# Formation energy, volume per atom and Fermi velocity for a set of crystals that contain aluminium

In this exercise we examine 6 crystals that contain aluminium. The table reports their formation energy, volume per atom and Fermi velocity, each calculated with OFR2 as implemented in VASP.

\begin{tabular}{lrrrr}
\hline
crystal & structure & formation energy (eV/atom) & volume per atom (Å³) & mean Fermi velocity (×10⁵ m/s) \\
\hline
Ti2AlC & R-3m & -0.762 & 13.79 & 4.2 \\
Hf2AlC & R-3m & -0.755 & 16.30 & 5.6 \\
TiAl3 & Cu3Au type & -0.393 & 15.33 & 5.2 \\
V2Al & I4/mmm & -0.206 & 13.86 & 2.8 \\
Zr2TiAl & P4/mmm & -0.201 & 19.54 & 3.2 \\
AlBSbAs & R3m & 0.273 & 21.08 & 3.9 \\
\hline
\end{tabular}

Among these crystals, AlBSbAs has the largest volume per atom and Ti2AlC the smallest. A general tendency may be observed here: the higher the formation energy, the larger, as a rule, the volume per atom. Consider, as a counterexample, V2Al and Hf2AlC. The formation energy is −0.206 eV/atom for V2Al and −0.755 eV/atom for Hf2AlC, whereas the volume per atom is 13.86 Å³ and 16.30 Å³, so the volume per atom of V2Al is smaller despite its higher formation energy.